**Calculated substitution energy, distance to the site's neighbours and change in volume per atom: selenium-doped crystals that contain nitrogen**

For 12 selenium-doped crystals that contain nitrogen, we calculated the substitution energy, distance to the site's neighbours and change in volume per atom with PBE, using Quantum ESPRESSO 7.5. The results are collected in the table.

```
crystal   crystal structure                      defect  substitution energy (eV)  mean distance to neighbours (Å)  change in volume (%)
Si5GeN8                  Pm  Se-doped, cell of 28 atoms                      6.35                            2.222                 6.440
Nb2WCN2                P3m1  Se-doped, cell of 24 atoms                      3.57                            2.396                 4.865
ScAlN2                 R-3m  Se-doped, cell of 28 atoms                      3.93                            2.451                 6.372
ZrNbN2                P-3m1  Se-doped, cell of 32 atoms                      4.30                            2.454                 4.374
Ti2NbCN2               P3m1  Se-doped, cell of 24 atoms                      2.90                            2.461                 5.870
Sc5AlN6                C2/m  Se-doped, cell of 24 atoms                      3.31                            2.463                 6.078
GaInN2                  R3m  Se-doped, cell of 28 atoms                      1.54                            2.497                 5.825
Al4P3N                P-43m  Se-doped, cell of 32 atoms                      0.06                            2.500                 0.892
Sc4InN5                C2/m  Se-doped, cell of 30 atoms                      2.53                            2.546                 4.940
Al2PN                  R-3m  Se-doped, cell of 28 atoms                      0.36                            2.549                 2.119
Ga4P3N                P-43m  Se-doped, cell of 32 atoms                     -1.40                            2.604                 4.676
YIn3N4                Pm-3m  Se-doped, cell of 32 atoms                      1.00                            2.643                 5.716
```

As a tendency, a crystal with a higher substitution energy has a smaller distance to the site's neighbours. Se-doped ZrNbN2 and Se-doped Nb2WCN2 go against this tendency. The substitution energy is 4.30 eV for Se-doped ZrNbN2 and 3.57 eV for Se-doped Nb2WCN2, so it is higher for Se-doped ZrNbN2, but the distance to the site's neighbours of Se-doped ZrNbN2 is larger: 2.454 Å compared with 2.396 Å. Comparing Se-doped YIn3N4 with Se-doped Al4P3N gives another case of this kind. Of the two, Se-doped YIn3N4 has the higher substitution energy (1.00 eV, compared with 0.06 eV), yet its distance to the site's neighbours (2.643 Å) is larger than that of Se-doped Al4P3N (2.500 Å). On average, the substitution energy is -0.33 eV for the 3 crystals that contain phosphorus. For the remaining crystals it is 3.27 eV.

In these calculations the defects are neutral, and the energies assume that atoms are exchanged with the pure elements.